The data set contains 8 crystals that contain gallium. For each, the mean nearest-neighbour distance, bulk modulus, density and shear modulus were calculated with PET-OMat-S, using UPET.

```
crystal        structure  mean nearest-neighbour distance (Å)  bulk modulus (GPa)  density (g/cm³)  shear modulus (GPa)
Al5GaP5N              Cm                                 2.23                  87              2.7                 50.2
La2Ga4NiPd          Amm2                                 2.66                  80              7.2                 32.3
Al3Ga2InAs2P4         Cm                                 2.41                  70              3.7                 40.9
Ga3SbAsP            Pmm2                                 2.50                  57              4.9                 35.7
GaCd3C             Pm-3m                                 2.53                  54              6.8                 10.6
AlGa2In3As6           C2                                 2.55                  53              5.0                 29.9
AlGa2InSb4            P1                                 2.71                  44              5.0                 24.5
Li3Ga              Fm-3m                                 2.75                  27              2.4                 15.3
```

Values of the bulk modulus lie between 27 GPa, for Li3Ga, and 87 GPa, for Al5GaP5N. A higher bulk modulus goes, for most of the crystals, with a higher shear modulus. GaCd3C and AlGa2InSb4 run against the tendency: with a bulk modulus of 54 GPa against 44 GPa, GaCd3C has the higher bulk modulus, whereas its shear modulus, 10.6 GPa against 24.5 GPa, is lower.